### Computed mean nearest-neighbour distance and shear modulus across crystals that contain copper

We report here the mean nearest-neighbour distance and shear modulus of 8 crystals that contain copper. Each value comes from a PBEsol calculation run in the unnamed plane-wave code.

```
crystal,structure,mean nearest-neighbour distance (Å),shear modulus (GPa)
Li4CuAg3S4,I-42m,2.4684,20.8
Cu2AuSn,Amm2,2.6663,23.5
AlCuC2O6,R-3,1.4466,24.8
Na2LiCuS2,P-6m2,2.5083,26.1
La2YCu3O6,C2/m,1.9372,29.2
GaCuO2,Pna2_1,1.8774,33.2
Cu3Pt,Cu3Au type,2.5927,64.2
AlCuIrRu,P4mm,2.5259,100.4
```

Comparing the shear modulus with the mean nearest-neighbour distance across the table reveals no consistent pattern. The mean nearest-neighbour distance ranges from 1.4466 Å for AlCuC2O6 to 2.6663 Å for Cu2AuSn.

These calculations say nothing about whether all of the crystals can be made, and some of them have so far been described only on paper.